Calculated volume per atom and density of crystals of space group Imm2 that contain sulfur

This table collects calculated volume per atom and density for 15 crystals of space group Imm2 that contain sulfur, obtained with PBEsol as implemented in VASP 6.6.1. The column of mean atomic mass derives from the chemical formula rather than from the calculations.

| crystal | volume per atom (Å³) | density (g/cm³) | mean atomic mass (u) |
|---|---|---|---|
| Pb3TeSeS | 29.09 | 8.2 | 143.37 |
| ZnHg4Se3S2 | 26.07 | 7.4 | 116.88 |
| TaReTe2S2 | 22.22 | 8.6 | 114.41 |
| ReSnTe2S2 | 27.25 | 6.3 | 104.04 |
| Au2SnS3 | 23.14 | 7.3 | 101.47 |
| LiIn2BiSeS | 28.01 | 5.5 | 92.77 |
| Zn3Pb2SeS4 | 24.80 | 5.5 | 81.78 |
| Ge5Te2Se2S | 23.20 | 5.8 | 80.84 |
| GeAs2Te2S2 | 23.94 | 5.4 | 77.40 |
| In4Cu4Se5S3 | 22.83 | 5.5 | 75.28 |
| HfTiS2 | 15.58 | 7.7 | 72.62 |
| BaSrSn2S6 | 24.44 | 4.4 | 65.47 |
| Zn7SeS6 | 19.66 | 4.4 | 52.07 |
| TiNiS2 | 14.30 | 5.0 | 42.67 |
| Na3LiZn2S4 | 19.42 | 2.9 | 33.49 |

Where the mean atomic mass is higher, the volume per atom is in most cases larger too. For TaReTe2S2 and BaSrSn2S6, the tendency is reversed. Although TaReTe2S2 has the higher mean atomic mass (114.41 u against 65.47 u), its volume per atom of 22.22 Å³ is smaller than that of BaSrSn2S6, 24.44 Å³.